# Crystals of space group I-42m that contain lead: lattice parameter a and band gap

For 15 crystals of space group I-42m that contain lead, the lattice parameter a and band gap were computed at the PBE level in VASP and are listed here.

| crystal | a (Å) | band gap (eV) |
|---|---|---|
| ZrAl2PbO6 | 5.287 | 2.08 |
| TiAl2PbO6 | 5.313 | 0.95 |
| CaTi2PbO6 | 5.503 | 1.91 |
| CaRu2PbO6 | 5.506 | 0.00 |
| SrRu2PbO6 | 5.560 | 0.00 |
| Si7Pb | 5.643 | 0.00 |
| BaRu2PbO6 | 5.650 | 0.00 |
| CaTa2PbO6 | 5.684 | 0.00 |
| CaSn2PbO6 | 5.689 | 1.43 |
| CaHf2PbO6 | 5.720 | 3.40 |
| SrNb2PbO6 | 5.743 | 0.00 |
| BaSn2PbO6 | 5.846 | 1.20 |
| BaHf2PbO6 | 5.881 | 3.34 |
| BaZr2PbO6 | 5.916 | 3.29 |
| ZrAl2PbSe6 | 6.738 | 0.00 |

A similar lattice parameter a did not mean a similar band gap: CaTi2PbO6 had 5.503 Å and 1.91 eV, CaRu2PbO6 had 5.506 Å and 0.00 eV. We found no clear connection between the lattice parameter a and the band gap of these crystals. Averaged over the 3 crystals that contain ruthenium, the band gap was 0.00 eV. For the remaining crystals the mean was 1.47 eV.